Calculated bulk modulus, isotopically pure lattice thermal conductivity at 300 K and estimated Vickers hardness of crystals that contain aluminium

Here you find 6 crystals that contain aluminium with their bulk modulus, isotopically pure lattice thermal conductivity at 300 K and estimated Vickers hardness, each calculated with PET-OMAD-S in UPET.

```
crystal	structure	bulk modulus (GPa)	lattice thermal conductivity at 300 K, single isotopes (W/(m K))	estimated Vickers hardness (GPa)
GaAlN2	P-4m2	188.2	138.61	16.10
InAlN2	Pmn2_1	160.4	58.85	12.49
AlBAs2	P-4m2	90.9	78.79	7.88
Al3BAs4	P-43m	77.5	59.98	6.40
AlGa2SbP2	I-4m2	67.7	18.15	5.38
Al2GaSb3	P3m1	47.9	33.19	4.20
```

The bulk modulus ranges from 47.9 GPa for Al2GaSb3 up to 188.2 GPa for GaAlN2. Sorted by estimated Vickers hardness, the crystals stand in exactly the same order as sorted by bulk modulus, without exception.